This table holds mean nearest-neighbour distance and density of states near the Fermi level of 15 films with (110) faces that contain indium. Each value is an r2SCAN result from the unnamed code.

| crystal | crystal structure | film | mean nearest-neighbour distance (Å) | DOS within 0.2 eV of the Fermi level (states/eV per atom) |
|---|---|---|---|---|
| In(110) | I4/mmm | 9.7 Å | 3.298 | 0.44 |
| La2GaIn(110) | P4/mmm | 10.7 Å | 3.277 | 0.83 |
| In2TeSe(110) | P4/mmm | 15.3 Å | 2.935 | 0.46 |
| Ta2In3(110) | – | 13 Å, Ta at the surface | 2.920 | 1.64 |
| In3Ag2(110) | – | 13 Å, Ag at the surface | 2.911 | 0.35 |
| In3W2(110) | – | 13 Å, W at the surface | 2.860 | 1.00 |
| La3Sc2InCu6(110) | – | 7 Å, Sc at the surface | 2.824 | 0.92 |
| Nb8In(110) | I4/mmm | 20.8 Å | 2.812 | 1.05 |
| InAu3Sb2(110) | I4/mmm | 5.6 Å | 2.739 | 0.55 |
| ScInPdPt(110) | F-43m | 6.9 Å | 2.737 | 0.52 |
| La3InCu6Au2(110) | – | 7 Å, Au at the surface | 2.718 | 0.58 |
| La3InCu6Pd2(110) | – | 7 Å, Pd at the surface | 2.712 | 0.45 |
| In2Ir(110) | antifluorite | 4.5 Å | 2.645 | 0.57 |
| In2Ni3Bi2(110) | C2/m | 7.9 Å | 2.563 | 0.50 |
| InN(110) | rock salt | 6.6 Å | 2.211 | 0.16 |

Ta2In3(110) has the highest density of states near the Fermi level in the table, 1.64 states/eV per atom. InN(110) has the lowest, 0.16 states/eV per atom. No clear link between mean nearest-neighbour distance and density of states near the Fermi level appears here.